## Worked example: work function and density of states near the Fermi level of films with (100) faces

This exercise uses 7 films with (100) faces. Their work function and density of states near the Fermi level come from calculations with PBE+D3(BJ) in GPAW. All structures were first relaxed. This was done with PBE.

```
crystal,crystal structure,film,work function (eV),DOS within 0.2 eV of the Fermi level (states/eV per atom)
Li3Mg2(100),C2/m,7.2 Å,3.40,0.58
MgIn3(100),I4/mmm,11.5 Å,3.95,0.39
CaZn2Si2(100),Imm2,6.1 Å,3.83,0.37
Cu2AgSn(100),P2_1/m,10.0 Å,4.29,0.35
MgCu2SnSe4(100),C2/m,19.0 Å,5.31,0.32
Ag3Sn(100),Pmmn,12.2 Å,4.41,0.28
Si3GeC2(100),I-4m2,9.8 Å,4.42,0.13
```

MgCu2SnSe4(100) has the largest work function in the table, 5.31 eV. The smallest work function belongs to Li3Mg2(100), with 3.40 eV. The density of states near the Fermi level and the work function mostly move in opposite ways. A crystal with a higher density of states near the Fermi level usually has a smaller work function. The trend fails for MgIn3(100) and CaZn2Si2(100). Their density of states near the Fermi level values are 0.39 states/eV per atom and 0.37 states/eV per atom. Their work function values are 3.95 eV and 3.83 eV. The work function of MgIn3(100) is larger, although its density of states near the Fermi level is higher. Take the 3 crystals that contain tin. Their work function is 4.67 eV on average. The remaining crystals average 3.90 eV.